The density and volume per atom of elemental crystals

The following table contains the density and volume per atom of 8 elemental crystals. These values were obtained by calculation with PBEsol+D4, run in VASP 6.6.1.

```
crystal,structure,density (g/cm³),volume per atom (Å³)
Rh,fcc,12.9,13.3
Zn,fcc,7.8,13.8
Ag,P6_3/mmc,11.0,16.2
Cd,fcc,9.1,20.5
Mg,hcp,1.7,23.2
Sb,bcc,7.9,25.4
Ba,fcc,4.0,57.6
K,bcc,0.9,70.0
```

No crystal in the table exceeded Rh in density (12.9 g/cm³), and none fell below K (0.9 g/cm³). Crystals with a larger volume per atom tended to have a lower density. One exception was Cd, whose volume per atom of 20.5 Å³ was larger than the 13.8 Å³ of Zn, while its density, 9.1 g/cm³, was higher than that of Zn, 7.8 g/cm³. The larger volume per atom of Cd did not make it less dense than Zn, because its mean atomic mass of 112 u exceeded the 65 u of Zn by enough to outweigh the extra volume.